# Overview of band gaps for crystals that contain indium

This page gives calculated band gaps for 9 crystals that contain indium. The calculations were done in SIESTA at the optB88-vdW level. The mean atomic mass in the table comes straight from the formula, not from the calculations.

```
crystal,band gap (eV),mean atomic mass (u)
Ga2InN3 (I-4m2),0.54,49.38
Ga3InB2N6 (P3m1),0.95,35.80
In3Ge2 (R-3m),0.00,97.94
Ga3InAsP3 (Cm),0.58,61.48
AlInSbAs (Pmm2),0.00,84.62
La3In4Ge (I4/mcm),0.00,118.58
InAu2 (P6_3/mmc),0.00,169.59
ScAlInN3 (P3m1),1.68,38.13
LiInNCl (R3m),0.98,42.80
```

Averaged over the 4 crystals that contain nitrogen, the band gap is 1.04 eV. For the rest it is 0.12 eV. There is a rough trend that the mean atomic mass is lower where the band gap is larger. Ga3InAsP3 and Ga2InN3 go the other way. Although the band gap of Ga3InAsP3 (0.58 eV) is larger than that of Ga2InN3 (0.54 eV), the mean atomic mass of Ga3InAsP3 (61.48 u) is higher than that of Ga2InN3 (49.38 u).